## Lattice parameter b and mean nearest-neighbour distance of crystals of space group Pnma that contain bromine

Here are the calculated lattice parameter b and mean nearest-neighbour distance of 8 crystals of space group Pnma that contain bromine. Method: r2SCAN, run in the unnamed code.

| crystal | b (Å) | mean nearest-neighbour distance (Å) |
|---|---|---|
| CsPbBr3 | 4.61 | 3.1162 |
| RbPbBr3 | 4.59 | 3.0884 |
| CsSrBr3 | 4.66 | 3.1522 |
| BiBrO | 3.91 | 2.4590 |
| BaBr2 | 4.99 | 3.2910 |
| CsGeBr3 | 4.27 | 2.8940 |
| CsSnBr3 | 4.50 | 3.0181 |
| CsBaBr3 | 5.01 | 3.2998 |

No crystal changes place when the table is sorted by lattice parameter b instead of mean nearest-neighbour distance. Down the group, the lattice parameter b rises at each step: CsGeBr3 4.27 Å, CsSnBr3 4.50 Å, CsPbBr3 4.61 Å.